# Point defects in crystals that contain fluorine: maximum atomic spin moment and maximum gap near the Fermi level

Calculations with LDA in CP2K were performed for 9 point defects in crystals that contain fluorine, and the resulting maximum atomic spin moment and maximum gap near the Fermi level are collected in the table below. All calculations were performed on structures previously relaxed with PBE.

```
crystal,crystal structure,defect,max. spin moment of an atom (μB),max. gap near the Fermi level (eV)
InHF2,P4/mmm,12.5% O,0.908,0.33
Ca2NF,R-3m,"N vacancy, cell of 27 atoms",0.154,0.71
RbMnF3,cubic perovskite,"H interstitial, cell of 31 atoms",4.784,1.06
InOF,Fddd,"Zn-doped, cell of 24 atoms",0.179,1.09
PbClF,P6_3/mmc,12.5% O,0.854,2.68
GaF3,R-3c,"V-doped, cell of 32 atoms",1.996,3.80
AlF3,Cmcm,"Si-doped, cell of 24 atoms",0.745,4.97
RbBiF6,R-3,"F interstitial, +2% biaxial strain in the (0001) plane, cell of 25 atoms",0.494,4.97
ZrZnF6,Fm-3m,"F interstitial, cell of 33 atoms",0.473,5.48
```

The smallest maximum gap near the Fermi level is obtained for InHF2 with 12.5% O, with 0.33 eV, and the largest for the F interstitial in ZrZnF6, with 5.48 eV. The maximum gap near the Fermi level and the maximum atomic spin moment do not appear to be related in any clear way here.